The following table presents the band gaps of 9 crystals of space group Pm that contain germanium, as calculated with PBE using GPAW. The crystal structures used in these calculations had previously been relaxed with PBEsol. Of the quantities listed, the mean atomic mass alone is taken from the formula and not from the calculations.

```
crystal       band gap (eV)  mean atomic mass (u)
Pd3PtIr2Ge3            0.00                124.07
Ge5SnTe6               0.28                103.95
Ni2PtIrSi3Ge           0.00                 82.70
CoPdSiGe               0.00                 66.52
SiGePbN4               0.52                 51.99
HfTi2GeO8              3.25                 39.57
SiGeSn2O8              1.56                 38.84
HfSi4GeN8              2.84                 33.97
Si5GeN8                4.11                 23.22
```

Crystals with a higher mean atomic mass generally have a smaller band gap, although the relation is not strict. Ge5SnTe6 and CoPdSiGe do not follow the tendency. The mean atomic mass is 103.95 u for Ge5SnTe6 and 66.52 u for CoPdSiGe, so higher for Ge5SnTe6, while the band gap of Ge5SnTe6 (0.28 eV) is larger than that of CoPdSiGe (0.00 eV).